### Table of band gap and ionisation energy for single layers

Consider 8 single layers. For each of them, band gap and ionisation energy were calculated with HSE06@PBE, using GPAW 26.7.0, and the results are collected in the table. Before these calculations, all structures were relaxed with a different method, rev-vdW-DF2.

```json
[
  {"crystal": "GeI2", "band gap (eV)": 2.87, "ionisation energy (eV)": 6.2},
  {"crystal": "CaCl2", "band gap (eV)": 7.56, "ionisation energy (eV)": 9.2},
  {"crystal": "PbBr2", "band gap (eV)": 3.66, "ionisation energy (eV)": 7.6},
  {"crystal": "PbCl2", "band gap (eV)": 4.05, "ionisation energy (eV)": 8.0},
  {"crystal": "PbI2", "band gap (eV)": 3.25, "ionisation energy (eV)": 6.8},
  {"crystal": "SnBiSbTe4", "band gap (eV)": 0.89, "ionisation energy (eV)": 5.0},
  {"crystal": "TlF", "band gap (eV)": 4.56, "ionisation energy (eV)": 6.6},
  {"crystal": "PtS2", "band gap (eV)": 2.66, "ionisation energy (eV)": 7.0}
]
```

Reading down the column, CaCl2 has the highest ionisation energy, 9.2 eV, and SnBiSbTe4 the lowest, 5.0 eV. Ionisation energy and band gap tend to move together here, a higher ionisation energy mostly coming with a larger band gap. Compare PbBr2 with TlF. With 7.6 eV against 6.6 eV, PbBr2 has the higher ionisation energy, and still its band gap is smaller: 3.66 eV against 4.56 eV.